The table lists 8 crystals that contain tantalum with their formation energy and volume per atom, all calculated with LDA in GPAW.

| crystal | formation energy (eV/atom) | volume per atom (Å³) |
|---|---|---|
| TaAu3S4 (P-43m) | -0.41 | 24.64 |
| Ta2NbAl9 (C2/m) | -0.37 | 15.26 |
| Na2TaNbO6 (R3) | -2.92 | 11.43 |
| TaSi (P6_3/mmc) | 0.28 | 19.92 |
| Ta3Ga2 (P4/mbm) | -0.31 | 15.93 |
| TaNb3C4 (Pm-3m) | -0.67 | 10.75 |
| TiTa (P3m1) | 0.16 | 16.87 |
| Ta3WC4 (C2/c) | -0.49 | 10.54 |

- On the whole, the volume per atom rises with the formation energy: where the formation energy is higher, the volume per atom tends to be larger too.
- Compare Ta3Ga2 and TaAu3S4: the formation energy is -0.31 eV/atom for Ta3Ga2 and -0.41 eV/atom for TaAu3S4, while the volume per atom is 15.93 Å³ and 24.64 Å³. So here the higher formation energy goes with the smaller volume per atom.
- The formation energy ranges from -2.92 eV/atom for Na2TaNbO6 up to 0.28 eV/atom for TaSi.
- Taking only the 3 crystals that contain niobium, the mean formation energy comes to -1.32 eV/atom, against -0.15 eV/atom for the remaining ones.